## Crystals of space group Cmm2 compared by transverse speed of sound and volume per atom

Using the unnamed code at the r2SCAN level, we have calculated the transverse speed of sound and volume per atom of 15 crystals of space group Cmm2, and the table below sets them side by side. We should add that the mean atomic mass does not come from the calculations, since it is fixed by the chemical formula alone.

\begin{tabular}{lrrr}
\hline
crystal & transverse speed of sound (km/s) & mean atomic mass (u) & volume per atom (Å³) \\
\hline
SiGeSn2O8 & 4.528 & 38.84 & 10.22 \\
HfSiGeSnO8 & 4.305 & 43.83 & 10.40 \\
SiGePb2O8 & 3.282 & 53.59 & 11.05 \\
Mg2TaSb3O12 & 4.036 & 43.71 & 11.29 \\
Mg2Bi3SbO12 & 3.238 & 54.96 & 12.33 \\
TaWMo2 & 2.870 & 139.17 & 16.21 \\
TaNbMo2 & 2.627 & 116.44 & 16.71 \\
TaNbW2 & 2.353 & 160.38 & 16.82 \\
FeCu3Se2S2 & 2.058 & 58.57 & 19.98 \\
Ga2In2AsP3 & 2.961 & 67.12 & 23.52 \\
BeCd3Se2S2 & 2.123 & 71.04 & 23.75 \\
MgCd3Se2S2 & 1.908 & 72.95 & 26.37 \\
ZnCd3Te2S2 & 1.823 & 90.24 & 28.36 \\
GaIn3Sb2P2 & 2.387 & 89.96 & 28.67 \\
BaZrAg2Te4 & 1.330 & 119.34 & 35.23 \\
\hline
\end{tabular}

On the whole, crystals with a higher transverse speed of sound tend to have a smaller volume per atom, although the trend is not without exceptions. GaIn3Sb2P2 is one case that doesn't fit. Its transverse speed of sound of 2.387 km/s is higher than the 2.058 km/s of FeCu3Se2S2. Its volume per atom of 28.67 Å³ is larger than the 19.98 Å³ of FeCu3Se2S2.